**Films that contain thallium: electron affinity, surface energy, minimum direct gap and mean nearest-neighbour distance**

The table lists the electron affinity, surface energy, minimum direct gap and mean nearest-neighbour distance of 10 films that contain thallium. All values were calculated with r2SCAN in VASP 6.6.1.

| crystal | crystal structure | film | electron affinity (eV) | surface energy (J/m²) | minimum direct gap (eV) | mean nearest-neighbour distance (Å) |
|---|---|---|---|---|---|---|
| CsTlICl(110) | P4mm | 10.3 Å | 1.89 | 0.09 | 3.3 | 3.184 |
| TlBS3(010) | P2_1/c | 17.6 Å | 2.78 | 0.09 | 2.3 | 2.162 |
| TlI(110) | CsCl type | 8.9 Å | 3.59 | 0.15 | 2.4 | 3.600 |
| InTlTe2(100) | I4/mcm | 12.6 Å | 4.40 | 0.18 | 1.2 | 3.011 |
| GaTlSe2(100) | I4/mcm | 15.9 Å | 5.00 | 0.20 | 1.0 | 2.633 |
| Tl2CdGeTe4(100) | I-42m | 4.2 Å | 4.46 | 0.23 | 1.1 | 2.883 |
| TlSe(101) | I4/mcm | 10.8 Å | 4.18 | 0.36 | 1.2 | 2.761 |
| TlS(101) | I4/mcm | 7.7 Å | 3.65 | 0.40 | 1.7 | 2.581 |
| KTlO(010) | C2/m | 5.4 Å | 2.27 | 0.41 | 1.1 | 2.337 |
| Ba2TlPCl2(11-20) | P-6m2 | 6.7 Å | 2.41 | 0.44 | 0.3 | 2.992 |

There is a negative tendency. Where the surface energy is higher, the minimum direct gap is mostly smaller. Not every pair fits. For TlS(101) the surface energy is 0.40 J/m² and the minimum direct gap is 1.7 eV. For GaTlSe2(100) they are 0.20 J/m² and 1.0 eV. The minimum direct gap of TlS(101) is larger, although its surface energy is higher.